# Volume per atom, density and formation energy in a set of crystals that contain nickel

This entry holds the volume per atom, density and formation energy of 12 crystals that contain nickel, as calculated with PBEsol in VASP 6.6.1. The mean atomic mass is not a calculated result. It follows directly from the formula.

\begin{tabular}{lrrrrr}
\hline
crystal & structure & volume per atom (Å³) & density (g/cm³) & mean atomic mass (u) & formation energy (eV/atom) \\
\hline
In3Ni2Ag & Cmmm & 18.4 & 8.6 & 95 & -0.134 \\
Ti2NiPtSn2 & R3m & 18.2 & 8.9 & 98 & -0.713 \\
NiPd2PtSiGe3 & Pm & 15.0 & 9.9 & 89 & -0.506 \\
Al8NiCuIr2 & C222 & 14.9 & 6.7 & 60 & -0.495 \\
Ni4Ir4Si5Ge3 & Pm & 13.6 & 10.4 & 85 & -0.551 \\
Ni2Ir2Si3Ge & Pm & 13.3 & 10.3 & 82 & -0.598 \\
NiMo & P4/mmm & 12.7 & 10.1 & 77 & -0.008 \\
MnFe2Ni5Pd4 & P4mm & 12.3 & 10.0 & 74 & -0.063 \\
FeCoNiW & Cmme & 11.5 & 12.9 & 89 & -0.059 \\
Ga3Ni5 & Cmmm & 11.4 & 9.1 & 63 & -0.421 \\
In2Co3Ni3C2 & P-4m2 & 11.0 & 9.2 & 61 & -0.077 \\
Ni3AgN & Pm-3m & 10.7 & 9.2 & 60 & -0.067 \\
\hline
\end{tabular}

Crystals with a larger volume per atom tend to have a higher mean atomic mass as well, though not in every case. For Al8NiCuIr2 and FeCoNiW the order is different: Al8NiCuIr2 has the larger volume per atom (14.9 Å³ versus 11.5 Å³), while its mean atomic mass (60 u) is lower than that of FeCoNiW (89 u). The largest volume per atom in the table belongs to In3Ni2Ag (18.4 Å³), the smallest to Ni3AgN (10.7 Å³). NiPd2PtSiGe3 and Al8NiCuIr2 are almost equal in volume per atom, at 15.0 Å³ and 14.9 Å³, but clearly apart in mean atomic mass, at 89 u and 60 u.